### The change in volume per atom and distance to the site's neighbours of point defects in crystals that contain silicon from calculation

The 10 point defects in crystals that contain silicon in the table were treated with PET-MAD-S 1.6+D3(BJ) in UPET, and their change in volume per atom and distance to the site's neighbours are given as calculated.

| crystal | crystal structure | defect | change in volume (%) | mean distance to neighbours (Å) |
|---|---|---|---|---|
| SiS2 | CdI2 type | Br-doped, cell of 54 atoms | 1.1 | 2.6290 |
| Si3GeC2 | C2 | 16.7% As | -0.3 | 2.3151 |
| Si3SnC4 | P3m1 | Sb-doped, cell of 32 atoms | 2.7 | 2.0964 |
| Co4Si3Ge | R3 | 12.5% Ni | 0.5 | 2.5244 |
| Si3Ge3N8 | Pm | 12.5% O | 0.5 | 1.8481 |
| RuSi | P2_13 | 12.5% Re | 0.7 | 2.6941 |
| SiGe5N8 | Pm | 12.5% O | 0.6 | 1.8701 |
| Si5Ge2SnC4 | R3 | Sb-doped, cell of 24 atoms | 2.6 | 2.4749 |
| Si4Ge5Sn | I-4 | 25% B | -8.1 | 2.1073 |
| SiGe2 | F222 | 5% As, −1% biaxial strain in the (110) plane | 0.1 | 2.4285 |

Between the change in volume per atom and the distance to the site's neighbours of these crystals there is no clear connection. No crystal in the table exceeds RuSi with 12.5% Re in distance to the site's neighbours, at 2.6941 Å, and none falls below Si3Ge3N8 with 12.5% O, at 1.8481 Å.